# The elastic constant C33, mean nearest-neighbour distance and Young's modulus of crystals that contain lithium

We calculated the elastic constant C33, mean nearest-neighbour distance and Young's modulus of 8 crystals that contain lithium with r2SCAN, using the unnamed plane-wave code, and collect the results here.

\begin{tabular}{lrrr}
\hline
crystal & C33 (GPa) & mean nearest-neighbour distance (Å) & Young's modulus (GPa) \\
\hline
Li2NbBiO6 (R-3) & 228 & 1.967 & 210 \\
Li8SnO6 (P6\_3cm) & 132 & 1.942 & 116 \\
LiHf2 (I4/mmm) & 36 & 3.028 & 74 \\
LiMgBi (P4/nmm) & 65 & 2.892 & 58 \\
LiScO2 (P4\_12\_12) & 126 & 1.959 & 57 \\
LiIn2BiSe2 (I-4m2) & 35 & 2.652 & 40 \\
NaLiTe (P4/nmm) & 43 & 2.917 & 39 \\
LiIn2TlC2 (P-6m2) & 47 & 2.239 & 37 \\
\hline
\end{tabular}

Of all the crystals listed, LiHf2 has the largest mean nearest-neighbour distance (3.028 Å) and Li8SnO6 the smallest (1.942 Å). In general, crystals with a higher elastic constant C33 have a smaller mean nearest-neighbour distance, although the relation is only approximate. Compare NaLiTe and LiIn2BiSe2. The elastic constant C33 is higher for NaLiTe (43 GPa against 35 GPa), but the mean nearest-neighbour distance of NaLiTe is larger (2.917 Å against 2.652 Å), contrary to the trend.